This log entry collects the mean nearest-neighbour distance, formation energy and band gap of 11 crystals that contain tellurium, calculated at the r2SCAN+D3(BJ) level in the unnamed plane-wave code. For reference, the mean atomic mass is read off the formula rather than calculated.

```
crystal            mean nearest-neighbour distance (Å)  formation energy (eV/atom)  mean atomic mass (u)  band gap (eV)
LaTe2 (P6_3/mmc)                                  3.21                     -1.2440                 131.4          0.000
Pt6Te6Se5S (P31m)                                 2.59                     -0.4036                 131.3          0.000
GaTlTeSe (P-6m2)                                  2.63                     -0.3328                 120.2          0.000
MgHgTe2 (I-42d)                                   2.79                     -0.5908                 120.0          1.303
In2GeTe (I-42d)                                   2.69                     -0.2258                 107.5          0.251
NbW3Te4S4 (Pm)                                    2.54                     -0.5474                 106.9          0.000
Sr5TeSe4 (I4/m)                                   3.10                     -2.3249                  88.2          2.489
BeCu2GeTe3Se (P1)                                 2.38                     -0.2300                  83.8          0.184
Sc2GeTe (I-42d)                                   2.67                     -0.6630                  72.5          0.703
SiTeS (Ima2)                                      2.27                     -0.4075                  62.6          1.312
Te6H2C7 (P-1)                                     1.58                      0.6344                  56.8          0.351
```

The largest mean nearest-neighbour distance in the table belongs to LaTe2 (3.21 Å), the smallest mean nearest-neighbour distance to Te6H2C7 (1.58 Å). There is a general tendency for a higher formation energy to come with a smaller mean nearest-neighbour distance. An exception is In2GeTe against NbW3Te4S4. Its formation energy is higher (-0.2258 eV/atom against -0.5474 eV/atom), yet its mean nearest-neighbour distance is larger (2.69 Å against 2.54 Å).